Here are 8 point defects in crystals that contain oxygen with their maximum gap near the Fermi level, distance to the site's neighbours and change in volume per atom. None of these numbers were measured. They come from PBEsol calculations run in VASP 6.6.1.

```
crystal,crystal structure,defect,max. gap near the Fermi level (eV),mean distance to neighbours (Å),change in volume (%)
Ta2O5,Pbam,"As-doped, cell of 28 atoms",0.84,2.5777,3.67
Ga2O3,R-3c,8.33% As,0.61,2.4727,11.10
Li3NbO4,I-43m,"N-doped, cell of 32 atoms",2.80,2.2769,0.69
Zr3SiO8,Cmmm,"Bi-doped, cell of 24 atoms",1.79,2.2270,2.28
InGaZnO4,R3m,6.25% N,0.91,2.1284,0.32
SnSiO4,P-42_1m,"Ga-doped, cell of 24 atoms",2.44,1.9835,-2.29
TiO2,Pnma,6.25% N,1.35,1.8800,1.49
WPbO4,P2_13,"Te-doped, cell of 24 atoms",2.48,1.8402,0.61
```

The distance to the site's neighbours ranges from 1.8402 Å for Te-doped WPbO4 up to 2.5777 Å for As-doped Ta2O5. Crystals with a larger distance to the site's neighbours mostly have a larger change in volume per atom as well. The rule is not strict, though. Not every crystal fits. InGaZnO4 with 6.25% N has a larger distance to the site's neighbours than TiO2 with 6.25% N, 2.1284 Å against 1.8800 Å. Yet its change in volume per atom is smaller, 0.32 % against 1.49 %. Ga-doped SnSiO4 and Te-doped WPbO4 also go against the trend. Ga-doped SnSiO4 has the larger distance to the site's neighbours, 1.9835 Å against 1.8402 Å. Yet its change in volume per atom is smaller, at -2.29 % against 0.61 %.